# Crystals of three elements: calculated formation energy, effective electron mass and effective hole mass

Below are 8 crystals of three elements with their formation energy, effective electron mass and effective hole mass, as calculated using VASP with PBE.

\begin{tabular}{lrrrr}
\hline
crystal & structure & formation energy (eV/atom) & electron mass (mₑ) & hole mass (mₑ) \\
\hline
MgBeSe2 & P6\_3mc & -0.92 & 0.21 & 0.5 \\
Li8Se3S & Pm-3m & -1.29 & 0.38 & 0.6 \\
TaAlO4 & I4\_1md & -2.90 & 1.22 & 1.9 \\
ScAlN2 & P4/mmm & -1.39 & 0.24 & 0.3 \\
Zn2CdTe3 & Cm & -0.44 & 0.07 & 0.2 \\
Y3Ga2N5 & R-3m & -0.93 & 0.27 & 0.4 \\
Tl3PBr6 & Fm-3m & -0.65 & 0.14 & 0.1 \\
NbBiO5 & Cc & -1.68 & 0.73 & 2.3 \\
\hline
\end{tabular}

Crystals with a higher formation energy mostly have a smaller effective electron mass, though not in every case. Against the tendency, Li8Se3S shows a higher formation energy than ScAlN2 (−1.29 eV/atom vs. −1.39 eV/atom), while its effective electron mass is larger (0.38 mₑ vs. 0.24 mₑ). Of all entries, Zn2CdTe3 has the highest formation energy at −0.44 eV/atom, while TaAlO4 has the lowest at −2.90 eV/atom.